This entry collects 13 crystals that contain fluorine. For each one I list the band gap and mean nearest-neighbour distance, calculated in VASP at the r2SCAN level.

| crystal | band gap (eV) | mean nearest-neighbour distance (Å) |
|---|---|---|
| BaSnF6 (R-3m) | 6.0 | 2.0790 |
| Cs3CdPb2F9 (P-3m1) | 4.3 | 2.5071 |
| Mg6CdHgF16 (C2/m) | 4.0 | 1.9967 |
| TlNiF3 (cubic perovskite) | 2.6 | 2.2062 |
| CaF2 (Pmc2_1) | 7.0 | 2.2658 |
| Mg3HgF8 (P2/m) | 3.4 | 2.0006 |
| InH3NF3 (Aem2) | 5.1 | 1.5287 |
| RbAgF3 (I4/mcm) | 0.0 | 2.3195 |
| Cs3TeF (Pm-3m) | 2.8 | 3.1666 |
| MgZn3F8 (Immm) | 4.8 | 1.9974 |
| LiScF4 (R-3m) | 6.6 | 2.1031 |
| CaF2 (P4/mmm) | 5.8 | 2.3796 |
| SrPbF4 (R-3m) | 5.0 | 2.5147 |

I get the smallest mean nearest-neighbour distance for InH3NF3 (1.5287 Å) and the largest mean nearest-neighbour distance for Cs3TeF (3.1666 Å). I checked whether the band gap tracks the mean nearest-neighbour distance, and in this set it does not in any clear way.